### Crystals that contain carbon compared by mean nearest-neighbour distance and density

This table covers 11 crystals that contain carbon. The mean nearest-neighbour distance and density shown for each were calculated with revPBE, with Quantum ESPRESSO 7.5 as the code.

| crystal | structure | mean nearest-neighbour distance (Å) | density (g/cm³) |
|---|---|---|---|
| SiC | zinc blende | 1.90 | 3.2 |
| WSi3C4 | P-43m | 1.94 | 5.7 |
| WSiC2 | P-4m2 | 1.96 | 8.2 |
| GeC | zinc blende | 2.00 | 5.7 |
| VC | rock salt | 2.08 | 5.8 |
| HfC | zinc blende | 2.20 | 9.6 |
| Nb2C | CdI2 type | 2.20 | 7.7 |
| SnC | zinc blende | 2.21 | 6.5 |
| TaC | rock salt | 2.24 | 14.2 |
| Hf2NbC2N | P3m1 | 2.26 | 11.2 |
| HfNbC2 | P4/mmm | 2.28 | 10.2 |

As a rule of thumb for this table, the larger the mean nearest-neighbour distance, the higher the density, although the trend is not strict. One exception is VC compared with WSiC2: VC has the larger mean nearest-neighbour distance of the two (2.08 Å against 1.96 Å), yet its density is lower (5.8 g/cm³ against 8.2 g/cm³).

Going down the group in the series SiC 1.90 Å, GeC 2.00 Å, SnC 2.21 Å, the mean nearest-neighbour distance increases at every step. For the mean nearest-neighbour distance, the range runs from 1.90 Å for SiC up to 2.28 Å for HfNbC2.